**Single layers and their calculated band gap, electron affinity and ionisation energy**

The table below lists the band gap, electron affinity and ionisation energy of 6 single layers, all calculated with PBE+SOC in GPAW. Each structure was first relaxed with PBE, and these calculations started from the result.

```
crystal   band gap (eV)  electron affinity (eV)  ionisation energy (eV)
Sb2Se3             0.42                     5.1                   5.478
Sb2Te3             0.35                     4.6                   4.959
GeSnSe4            0.28                     5.5                   5.821
VReMo2S8           1.30                     4.5                   5.756
V3ReS8             0.18                     5.8                   5.977
WMoSe4             1.27                     3.8                   5.052
```

V3ReS8 stands out with the highest ionisation energy, 5.977 eV, whereas the lowest value, 4.959 eV, is found for Sb2Te3. The ionisation energy and the electron affinity broadly rise together: a higher ionisation energy usually comes with a larger electron affinity. A counterexample is VReMo2S8, whose ionisation energy (5.756 eV) is higher than that of Sb2Se3 (5.478 eV) but whose electron affinity (4.5 eV) is smaller than the value for Sb2Se3 (5.1 eV).